Values of outward shift of the neighbours and defect formation energy for point defects in crystals that contain germanium

For 14 point defects in crystals that contain germanium, the table gives the outward shift of the neighbours and defect formation energy, all calculated in UPET 0.3.1 at the PET-OMat-S level.

```
crystal      crystal structure                                                                         defect  mean outward shift of neighbours (Å)  defect formation energy (eV)
NaAlGe                  P4/nmm                                                   Ge vacancy, cell of 23 atoms                                 -0.10                         1.588
W2Si3Ge                   Amm2                                                   Ge vacancy, cell of 35 atoms                                 -0.05                         1.325
GeSb4Te4                 P-3m1                                            Sb-on-Ge antisite, cell of 36 atoms                                  0.08                         0.307
GeO2                  P4_2/mnm                                                    O vacancy, cell of 47 atoms                                 -0.01                         1.982
GeBi2Te4                     –                                     Bi-on-Ge antisite, sheet, cell of 28 atoms                                  0.18                        -0.229
Si5GeC4                     Cm                                     Si vacancy (site 4 of 5), cell of 29 atoms                                  0.36                         4.474
LaAl2Ge2                 P-3m1  Ge-on-Al antisite, −1.5% biaxial strain in the (0001) plane, cell of 45 atoms                                  0.03                         0.709
SiGeN2O                     Cm                            N vacancy (next to 2 Ge and 1 Si), cell of 29 atoms                                 -0.08                         3.465
Ge4SnTe4S                  R3m                                     Te vacancy (site 1 of 4), cell of 29 atoms                                  0.18                         1.534
Si4GeSn3                   R3m                              Sn-on-Si antisite (site 4 of 4), cell of 32 atoms                                  0.14                         0.202
Si2GeC                    Cmm2                                     Ge vacancy (site 2 of 2), cell of 31 atoms                                 -0.52                         0.955
Ni3IrSi2Ge2               I4mm                    Ir-on-Ni antisite (next to 4 Ge and 2 Si), cell of 32 atoms                                  0.03                         0.162
Ti2Ag2SiGe              Pmn2_1                                     Ti vacancy (7-fold site), cell of 23 atoms                                 -0.03                         1.707
SiGeO4                    Cmmm                                            Ge-on-Si antisite, cell of 48 atoms                                  0.08                         3.017
```

The outward shift of the neighbours doesn't follow the defect formation energy in any obvious pattern across this table. At 0.36 Å, the outward shift of the neighbours of the Si vacancy in Si5GeC4 is the largest outward shift of the neighbours here. The smallest outward shift of the neighbours is that of the Ge vacancy in Si2GeC, at -0.52 Å.